Computed net spin moment per atom and ionisation energy of selected films that contain oxygen

For 9 films that contain oxygen, the table reports the net spin moment per atom and ionisation energy, computed at the HSE06 level in the unnamed code. Before the present calculations, each structure was relaxed with PBEsol.

| crystal | crystal structure | film | net moment per atom (μB) | ionisation energy (eV) |
|---|---|---|---|---|
| Ba2CoAg2Se2O2(100) | I4/mmm | 4.0 Å | 0.333 | 2.62 |
| Gd2O3(11-20) | P-3m1 | 5.6 Å | 2.800 | 4.35 |
| Li2VAlO4(100) | Pmmn | 10.1 Å | 0.250 | 4.38 |
| Ba3IrSO5(010) | – | 12 Å, S at the surface | 0.200 | 4.59 |
| Ba3IrO6(010) | – | 12 Å, O at the surface | 0.300 | 4.84 |
| MoO2(111) | – | 8 Å, O at the surface | 0.667 | 5.99 |
| Ba2CuP2Se2O6(001) | – | 13 Å, Se at the surface | 0.077 | 6.46 |
| Mn2ZnO6(11-20) | P-31m | 9.6 Å | 0.444 | 7.11 |
| GdNbO4(001) | I4_1/a | 8.3 Å | 1.167 | 8.19 |

In this table, the net spin moment per atom and the ionisation energy show no clear relation.